For 11 crystals that contain silicon, longitudinal speed of sound, Debye temperature, mean nearest-neighbour distance and shear modulus were computed at the PET-OMAD-S level with UPET, as listed below.

| crystal | structure | longitudinal speed of sound (km/s) | elastic Debye temperature (K) | mean nearest-neighbour distance (Å) | shear modulus (GPa) |
|---|---|---|---|---|---|
| ZnHgSiS4 | I-4 | 3.9 | 261 | 2.23 | 22 |
| Si4GeC | C222_1 | 7.9 | 604 | 2.08 | 72 |
| SiGePbN4 | I2_12_12_1 | 5.7 | 426 | 1.82 | 61 |
| Ba2AlGaSi2H2 | Cm | 4.7 | 347 | 2.13 | 37 |
| SiGe4Sn8Pb3 | P3m1 | 3.3 | 179 | 2.65 | 18 |
| SiSe2 | I-42d | 3.2 | 215 | 2.29 | 15 |
| MgSiAs2 | P3m1 | 4.6 | 255 | 2.38 | 17 |
| ZrNbPd2Si4 | Pm | 5.5 | 340 | 2.50 | 44 |
| Si5Ge | C2/m | 7.2 | 496 | 2.35 | 48 |
| ZrTaSi2 | Pmmm | 5.2 | 336 | 2.65 | 54 |
| SiSb2 | Pa-3 | 3.7 | 204 | 2.75 | 19 |

The mean nearest-neighbour distance is largest for SiSb2 at 2.75 Å and smallest for SiGePbN4 at 1.82 Å. The mean nearest-neighbour distance and the Debye temperature tend to move in opposite directions across the table. The trend breaks for ZrNbPd2Si4 and SiSe2. Although the mean nearest-neighbour distance of ZrNbPd2Si4 is larger, at 2.50 Å against 2.29 Å, its Debye temperature of 340 K is higher than the 215 K of SiSe2. Si5Ge is another exception. Its mean nearest-neighbour distance is larger than that of ZnHgSiS4 (2.35 Å against 2.23 Å), yet its Debye temperature is higher than that of ZnHgSiS4 (496 K against 261 K). MgSiAs2 and Si5Ge have nearly the same mean nearest-neighbour distance, 2.38 Å and 2.35 Å, but clearly different Debye temperatures, 255 K and 496 K.